**Films with (11-20) faces that contain sulfur: mean nearest-neighbour distance and surface energy**

This entry records mean nearest-neighbour distance and surface energy for 16 films with (11-20) faces that contain sulfur. None of the values are measured: each comes from a PET-OMat-S calculation in UPET.

```
crystal           crystal structure    film  mean nearest-neighbour distance (Å)  surface energy (J/m²)
InAgS2(11-20)                  R-3m   7.6 Å                                2.367                  0.103
CdPb3S4(11-20)                 R-3m   8.3 Å                                2.677                  0.185
Pb5SeS4(11-20)                 R-3m   8.4 Å                                2.773                  0.242
MgZn4Se4S(11-20)                R3m   4.0 Å                                2.379                  0.248
AlInS3(11-20)                   R3c   9.5 Å                                2.345                  0.291
Cd5Se2S3(11-20)                 R3m   8.5 Å                                2.549                  0.293
CdS(11-20)                 wurtzite  12.4 Å                                2.524                  0.315
Zn5Se2S3(11-20)                 R3m   7.7 Å                                2.328                  0.318
MgZn2CdS4(11-20)               P3m1   9.8 Å                                2.374                  0.346
ScTlS2(11-20)              P6_3/mmc   9.3 Å                                2.642                  0.486
Ca3SeS2(11-20)                P-6m2   8.0 Å                                2.732                  0.710
YNbSN2(11-20)                 P-6m2   3.6 Å                                2.120                  0.717
PtTeS(11-20)                   P3m1   7.7 Å                                2.456                  0.824
NbS(11-20)                  WC type   8.2 Å                                2.500                  1.059
ZrS(11-20)                  WC type   8.6 Å                                2.592                  1.349
Zr2CS(11-20)               P6_3/mmc   3.4 Å                                2.257                  1.669
```

Sorting by mean nearest-neighbour distance does not bring the surface energy into any recognisable order here. The mean nearest-neighbour distance is largest for Pb5SeS4(11-20) (2.773 Å) and smallest for YNbSN2(11-20) (2.120 Å). With a mean nearest-neighbour distance of 2.524 Å, CdS(11-20) is very near NbS(11-20) at 2.500 Å. The surface energy is another matter: 0.315 J/m² against 1.059 J/m².